**A table of volume per atom, density of states near the Fermi level and density for crystals of space group Imm2 that contain silicon**

Each row is one of 9 crystals of space group Imm2 that contain silicon, and the columns give its volume per atom, density of states near the Fermi level and density as calculated with r2SCAN using VASP.

| crystal | volume per atom (Å³) | DOS within 0.2 eV of the Fermi level (states/eV per atom) | density (g/cm³) |
|---|---|---|---|
| TiTaVSi3 | 15.95 | 0.6 | 6.315 |
| NiPdPtSi6 | 15.00 | 0.3 | 6.504 |
| NiPdRuSi6 | 14.49 | 0.2 | 5.534 |
| CoPdRuSi6 | 14.15 | 0.2 | 5.672 |
| HfSi2SnC2 | 14.85 | 0.2 | 7.031 |
| Si2C | 12.90 | 0.1 | 2.926 |
| Si5Ge2C3 | 13.89 | 0.1 | 3.847 |
| Si5GeC4 | 11.92 | 0.1 | 3.637 |
| Si3Sn2 | 25.53 | 0.0 | 4.184 |

There is a clear tendency in the table. Crystals whose volume per atom is larger usually have a density that is higher. One pair that goes against it is Si3Sn2 (volume per atom 25.53 Å³, density 4.184 g/cm³) and HfSi2SnC2 (volume per atom 14.85 Å³, density 7.031 g/cm³). Si3Sn2 has the larger volume per atom, yet its density is lower. We get density from two numbers: the mean atomic mass in u and the volume per atom in Å³. Dividing the first by the second and multiplying by 1.6605 gives g/cm³. Among these crystals, Si5GeC4 has the smallest volume per atom (11.92 Å³) and Si3Sn2 the largest (25.53 Å³). Take the 4 crystals that contain carbon. Their mean volume per atom is 13.39 Å³, against 17.02 Å³ for the others. Compare CoPdRuSi6 and Si5Ge2C3: the volume per atom is almost equal (14.15 Å³ against 13.89 Å³), while the density is 5.672 g/cm³ against 3.847 g/cm³.